**Calculated estimated Vickers hardness, lattice parameter c and longitudinal speed of sound for a set of crystals of space group Amm2 that contain phosphorus**

This table gives calculated values of the estimated Vickers hardness, lattice parameter c and longitudinal speed of sound for 7 crystals of space group Amm2 that contain phosphorus. The calculations used PET-OMAD-S+D3(BJ) and were carried out in UPET.

| crystal | estimated Vickers hardness (GPa) | c (Å) | longitudinal speed of sound (km/s) |
|---|---|---|---|
| In4As3P | 4 | 11.9448 | 4.173 |
| Ga4In4As3P5 | 5 | 11.3869 | 4.770 |
| Al4AsP3 | 6 | 10.9399 | 6.998 |
| Ga4As3P | 6 | 11.0974 | 4.934 |
| Al2B2AsP3 | 9 | 10.5113 | 7.637 |
| Al4As3P | 6 | 11.1412 | 6.025 |
| Al8Sb6AsP | 4 | 11.8628 | 4.887 |

The values of the longitudinal speed of sound span the interval between 4.173 km/s, found for In4As3P, and 7.637 km/s, found for Al2B2AsP3. In general, the longitudinal speed of sound tends to be lower where the lattice parameter c is larger. One deviation concerns Al4As3P and Ga4As3P. The lattice parameter c is larger for Al4As3P, at 11.1412 Å against 11.0974 Å, but the longitudinal speed of sound of Al4As3P, 6.025 km/s, is higher than that of Ga4As3P, 4.934 km/s. On average, the longitudinal speed of sound is 6.387 km/s for the 4 crystals that contain aluminium and 4.626 km/s for the others.